Calculations with PBEsol in the unnamed code gave the Fermi velocity, bulk modulus and elastic constant C13 of 11 crystals that contain gold, which are collected in the table.

\begin{tabular}{lrrr}
\hline
crystal & mean Fermi velocity (×10⁵ m/s) & bulk modulus (GPa) & C13 (GPa) \\
\hline
AuPb (NiAs type) & 11.8 & 73.9 & 58.9 \\
InAgAu2 (P3m1) & 10.3 & 113.5 & 107.7 \\
AuRu (WC type) & 3.3 & 245.5 & 180.0 \\
ZrAu2 (I4/mmm) & 2.5 & 167.8 & 129.0 \\
AlAu (R-3m) & 10.5 & 116.8 & 120.9 \\
AuPt (R-3m) & 6.3 & 229.2 & 176.3 \\
AgAu2Sn (P4/mmm) & 10.1 & 115.7 & 103.1 \\
InCuAu2 (I4/mmm) & 13.2 & 138.4 & 137.1 \\
LuAu2 (I4/mmm) & 7.3 & 126.6 & 92.5 \\
Co2AuSn (P4/mmm) & 2.0 & 185.6 & 162.7 \\
CoAuSn2 (P-3m1) & 6.1 & 120.1 & 81.4 \\
\hline
\end{tabular}

The data show that a higher bulk modulus is usually found alongside a higher elastic constant C13. One departure from this concerns InAgAu2 and CoAuSn2. Although the elastic constant C13 of InAgAu2 is higher, at 107.7 GPa against 81.4 GPa, its bulk modulus is lower, at 113.5 GPa against 120.1 GPa. Among these crystals the bulk modulus is highest for AuRu (245.5 GPa) and lowest for AuPb (73.9 GPa).